**The band gap and mean nearest-neighbour distance of sheets that contain gallium**

The table lists the band gap and mean nearest-neighbour distance of 13 sheets that contain gallium. All values were calculated with LDA in GPAW.

| crystal | form | band gap (eV) | mean nearest-neighbour distance (Å) |
|---|---|---|---|
| GaSbTe2Se | single layer | 0.000 | 2.766 |
| GaSnBiTe4 | single layer | 0.000 | 2.940 |
| GaSnSbTe4 | single layer | 0.000 | 2.918 |
| Ga2GeTe4 | single layer | 0.000 | 2.736 |
| GaSb | parallel, Sb over Ga | 0.000 | 2.738 |
| Ga3SbSe6 | single layer | 0.000 | 2.450 |
| Ga2Te2Se | single layer | 0.000 | 2.640 |
| GaTlSeS | single layer | 0.466 | 2.492 |
| Ga2TeS | single layer | 0.881 | 2.444 |
| GaP | single layer | 1.278 | 2.244 |
| GaInTe2 | single layer | 1.362 | 2.642 |
| Ga8TeSe3S4 | single layer | 1.908 | 2.397 |
| Al2GaIn3Se3S3 | single layer | 2.169 | 2.457 |

At the top of the range in mean nearest-neighbour distance stands GaSnBiTe4, with 2.940 Å. At the bottom stands GaP, with 2.244 Å. In most cases, a larger mean nearest-neighbour distance goes with a smaller band gap. GaInTe2 and Ga3SbSe6 go against this tendency. The mean nearest-neighbour distance of GaInTe2 is larger, 2.642 Å against 2.450 Å. Yet its band gap is larger, 1.362 eV against 0.000 eV. For Ga2Te2Se and GaInTe2, the mean nearest-neighbour distance is nearly the same, 2.640 Å against 2.642 Å. The band gap differs clearly, 0.000 eV against 1.362 eV.